### Work function and density of states near the Fermi level for a set of films that contain scandium

This table holds 13 films that contain scandium. Each row gives the work function and density of states near the Fermi level, calculated with PBE in VASP 6.6.1.

```json
[
  {"crystal": "ScNb(11-20)", "crystal structure": "WC type", "film": "7.7 Å", "work function (eV)": 3.14, "DOS within 0.2 eV of the Fermi level (states/eV per atom)": 1.58},
  {"crystal": "ScTiN2(010)", "crystal structure": "Pmmn", "film": "6.6 Å", "work function (eV)": 2.73, "DOS within 0.2 eV of the Fermi level (states/eV per atom)": 0.32},
  {"crystal": "ScCu3(100)", "crystal structure": "I4/mmm", "film": "3.9 Å", "work function (eV)": 3.38, "DOS within 0.2 eV of the Fermi level (states/eV per atom)": 0.77},
  {"crystal": "ScAg2(001)", "crystal structure": "I4/mmm", "film": "4.5 Å", "work function (eV)": 4.18, "DOS within 0.2 eV of the Fermi level (states/eV per atom)": 0.83},
  {"crystal": "Sc2AlAs3(001)", "crystal structure": "Immm", "film": "5.7 Å", "work function (eV)": 3.95, "DOS within 0.2 eV of the Fermi level (states/eV per atom)": 0.53},
  {"crystal": "ScGe(010)", "crystal structure": "Cmcm", "film": "15.2 Å", "work function (eV)": 2.83, "DOS within 0.2 eV of the Fermi level (states/eV per atom)": 0.55},
  {"crystal": "NaY2ScS4(010)", "crystal structure": "C2/m", "film": "9.7 Å", "work function (eV)": 2.59, "DOS within 0.2 eV of the Fermi level (states/eV per atom)": 0.44},
  {"crystal": "Sc2Al(11-20)", "crystal structure": "–", "film": "7 Å, Sc at the surface", "work function (eV)": 3.80, "DOS within 0.2 eV of the Fermi level (states/eV per atom)": 1.33},
  {"crystal": "ScMnAu4(010)", "crystal structure": "C2/m", "film": "5.4 Å", "work function (eV)": 4.13, "DOS within 0.2 eV of the Fermi level (states/eV per atom)": 0.65},
  {"crystal": "ScAu2(001)", "crystal structure": "–", "film": "13 Å, Au at the surface", "work function (eV)": 4.76, "DOS within 0.2 eV of the Fermi level (states/eV per atom)": 0.66},
  {"crystal": "Sc3Cd(0001)", "crystal structure": "P6_3/mmc", "film": "15.6 Å", "work function (eV)": 3.67, "DOS within 0.2 eV of the Fermi level (states/eV per atom)": 1.71},
  {"crystal": "ScHf3(10-10)", "crystal structure": "–", "film": "11 Å, Sc at the surface", "work function (eV)": 3.29, "DOS within 0.2 eV of the Fermi level (states/eV per atom)": 1.09},
  {"crystal": "LaScTe(100)", "crystal structure": "P4/nmm", "film": "11.1 Å", "work function (eV)": 3.04, "DOS within 0.2 eV of the Fermi level (states/eV per atom)": 1.15}
]
```

ScTiN2(010) shows the lowest density of states near the Fermi level, 0.32 states/eV per atom. Sc3Cd(0001) shows the highest, 1.71 states/eV per atom. We find no clear link between the density of states near the Fermi level and the work function in these crystals.